The table lists the electronic permittivity and density of 6 crystals of space group P4mm. All values were calculated with PBE in VASP.

| crystal | electronic relative permittivity | density (g/cm³) |
|---|---|---|
| Ca2ZrHfO6 | 4.20 | 5.185 |
| Pb2BrClF2 | 4.79 | 7.034 |
| BaSrTi2O6 | 5.90 | 5.366 |
| Li2TaNbO6 | 4.52 | 4.999 |
| Mg2TiSnO6 | 3.85 | 3.776 |
| Ba2HfTiO6 | 5.14 | 7.010 |

A tendency is seen between electronic permittivity and density. Where the electronic permittivity is higher, the density is mostly higher too. One exception is BaSrTi2O6 compared with Pb2BrClF2: BaSrTi2O6 has the higher electronic permittivity of the two (5.90 against 4.79), yet its density is lower (5.366 g/cm³ against 7.034 g/cm³). The density ranges from 3.776 g/cm³ for Mg2TiSnO6 to 7.034 g/cm³ for Pb2BrClF2.